Calculations with PBE+D4 in CP2K gave the band gaps for 19 crystals that contain oxygen, which are tabulated below. The geometries were taken from an earlier relaxation with PBEsol. Values of the mean atomic mass were taken from the formula of each crystal rather than from the calculations.

| crystal | structure | band gap (eV) | mean atomic mass (u) |
|---|---|---|---|
| Sr4Sb2O | I4/mmm | 0.890 | 87 |
| In2O | Pn-3m | 0.000 | 82 |
| Rb2TeO3 | C2/m | 3.537 | 58 |
| Ba2SiO4 | Pnma | 4.988 | 52 |
| SrO | rock salt | 3.263 | 52 |
| Cs2BrClO6 | Cm | 3.964 | 48 |
| GaInO3 | R3c | 1.713 | 47 |
| CsCNO | Pnma | 4.632 | 44 |
| MgZn2CdO4 | P3m1 | 0.439 | 41 |
| LiBTeO | Pmm2 | 0.000 | 40 |
| AlInO3 | R32 | 2.534 | 38 |
| Ga2O3 | R-3c | 2.666 | 37 |
| MgZn3O4 | R3m | 1.078 | 36 |
| Ca2CuCl2O2 | I4/mmm | 0.000 | 35 |
| Zn2SiO4 | Pbam | 2.379 | 32 |
| ZnSiO3 | Cm | 1.104 | 28 |
| NaAgH2O2 | Pm | 0.000 | 27 |
| SiO2 | Pna2_1 | 7.147 | 20 |
| Li2O | Pn-3m | 2.752 | 10 |

No clear relation between the mean atomic mass and the band gap was found in this table. Grouping the crystals showed a mean band gap of 3.905 eV for the 4 that contain silicon, against 1.831 eV for all others.

Calculations of this kind did not establish whether all of these crystals can be made, and some exist only on paper.